Calculated values of Fermi velocity and formation energy across crystals that contain molybdenum

Below we give the Fermi velocity and formation energy for 11 crystals that contain molybdenum, as calculated with AM05 in SIESTA. We obtain the mean atomic mass from the chemical formula, not from the calculations.

\begin{tabular}{lrrr}
\hline
crystal & mean Fermi velocity (×10⁵ m/s) & mean atomic mass (u) & formation energy (eV/atom) \\
\hline
AlMoN2 (P3m1) & 2.39 & 38 & -0.7764 \\
NbMoCN (P3m1) & 3.44 & 54 & -0.6118 \\
AlRu2Mo (Heusler) & 2.33 & 81 & -0.2821 \\
NbMo3 (P2/m) & 7.08 & 95 & -0.0748 \\
WMo (CsCl type) & 6.42 & 140 & -0.0148 \\
WMo3 (P2/m) & 7.24 & 118 & -0.0053 \\
NiRuWMo (Pmm2) & 3.48 & 110 & 0.0355 \\
NiMo3 (P2/m) & 3.48 & 87 & 0.1315 \\
NbMo2 (CdI2 type) & 5.79 & 95 & 0.3187 \\
AgMo (P4/nmm) & 4.05 & 102 & 0.4200 \\
AgMo (Cmmm) & 5.64 & 102 & 0.5008 \\
\hline
\end{tabular}

A higher mean atomic mass mostly goes with a higher Fermi velocity in this set. Compared with NbMo3, NiRuWMo has a higher mean atomic mass (110 u against 95 u), yet a lower Fermi velocity (3.48 ×10⁵ m/s against 7.08 ×10⁵ m/s), contrary to the trend.